**Overview of nitrogen-doped crystals with calculated substitution energy and gap between filled and empty levels**

The table lists the substitution energy and gap between filled and empty levels of 8 nitrogen-doped crystals, calculated with r2SCAN in the unnamed plane-wave code.

| crystal | crystal structure | defect | substitution energy (eV) | gap between filled and empty levels (eV) |
|---|---|---|---|---|
| La2O3 | P6/mmm | N-doped, cell of 30 atoms | 5.389 | 1.12 |
| Na3InP2O8 | C2/m | N-doped, cell of 42 atoms | 5.007 | 1.58 |
| CaFe2Si4O12 | C2 | N-doped, cell of 38 atoms | 4.664 | 1.06 |
| Zn2Cd2SeS3 | P3m1 | N-doped, cell of 32 atoms | 3.740 | 0.00 |
| HgS | zinc blende | N-doped, cell of 32 atoms | 3.681 | 0.00 |
| Cu2GeTeS2 | Imm2 | N-doped, cell of 30 atoms | 2.216 | 0.00 |
| ZrSe2 | P2_1/c | N-doped, cell of 24 atoms | 1.580 | 0.00 |
| ZnSnP2 | I-42d | N-doped, cell of 32 atoms | 1.293 | 0.69 |

Where the gap between filled and empty levels is larger, the substitution energy is mostly higher too. N-doped ZnSnP2 departs from this tendency: its gap between filled and empty levels is larger than that of N-doped Zn2Cd2SeS3 (0.69 eV against 0.00 eV), yet its substitution energy is lower (1.293 eV against 3.740 eV). Averaged over the 3 crystals that contain oxygen, the gap between filled and empty levels is 1.25 eV, compared with 0.14 eV for the rest. Each defect is neutral, and its energy is given for exchange of atoms with the pure elements.